All work function and density of states near the Fermi level values for the 10 films that contain titanium below were calculated in SIESTA 5.4.2 at the PBEsol level. The crystal structures used here had been relaxed beforehand with r2SCAN.

\begin{tabular}{lrrrr}
\hline
crystal & crystal structure & film & work function (eV) & DOS within 0.2 eV of the Fermi level (states/eV per atom) \\
\hline
TiNiSi4(101) & P4/mmm & 9.5 Å & 4.9 & 0.48 \\
TiNb2Mo3(110) & P4/mmm & 9.0 Å & 4.2 & 1.05 \\
Ti2NiPtSi2(100) & Pmn2\_1 & 3.7 Å & 4.2 & 0.85 \\
Hf2TiC3(110) & I4/mmm & 11.3 Å & 4.1 & 0.15 \\
TiAlNi2(110) & Heusler & 8.2 Å & 4.0 & 0.70 \\
TiCu2AgW(110) & I4mm & 3.8 Å & 3.9 & 1.17 \\
HfTi3(0001) & P6\_3/mmc & 7.0 Å & 3.9 & 1.93 \\
TiV2C2(11-20) & R-3m & 7.3 Å & 3.4 & 0.66 \\
Ti3MoN2(010) & Imm2 & 6.2 Å & 3.0 & 0.90 \\
LaTiO3(100) & Pnma & 11.2 Å & 2.4 & 0.43 \\
\hline
\end{tabular}

Of all the crystals in the table, TiNiSi4(101) shows the largest work function (4.9 eV) and LaTiO3(100) the smallest (2.4 eV). The values give no clear sign that the work function depends on the density of states near the Fermi level here. Taken separately, the 3 crystals that contain nickel average 4.4 eV in work function, and the rest average 3.6 eV.